Calculated values of the density, elastic constant C13, shear modulus and elastic constant C12 for 11 crystals of three elements are summarized below. The calculations used PET-OMat-S as implemented in UPET.

```
crystal            density (g/cm³)  C13 (GPa)  shear modulus (GPa)  C12 (GPa)
In3Sb2P (P3m1)               5.177      21.00                 20.4      28.70
GdYP2 (R-3m)                 5.507      53.61                 51.2      40.58
Zn5CuTe6 (P3m1)              5.539      22.43                 17.7      37.20
NaRhGe3 (I4mm)               5.749      69.39                 14.0      56.85
ZrGeN2 (P4/mmm)              6.503     105.19                 79.6     115.78
Nb2SiN3 (P-3m1)              7.096     141.02                151.2     220.71
AlCo6Mo (P4/mmm)             8.712     153.43                 96.8     149.77
CoCu2Ag (P4/mmm)             9.291     113.43                 45.5      78.55
TiCo6W (P-6m2)              10.572     120.32                114.8     151.80
TaVFe2 (P4/mmm)             11.041     167.65                 74.8     101.08
Fe2Pd3Pt3 (P-4m2)           14.274     143.86                 72.0     142.20
```

The elastic constant C13 and the density broadly rise together: a higher elastic constant C13 usually goes with a higher density. An example that departs from the trend is Nb2SiN3. Its elastic constant C13 of 141.02 GPa lies above the 113.43 GPa of CoCu2Ag, yet its density is lower: 7.096 g/cm³ against 9.291 g/cm³.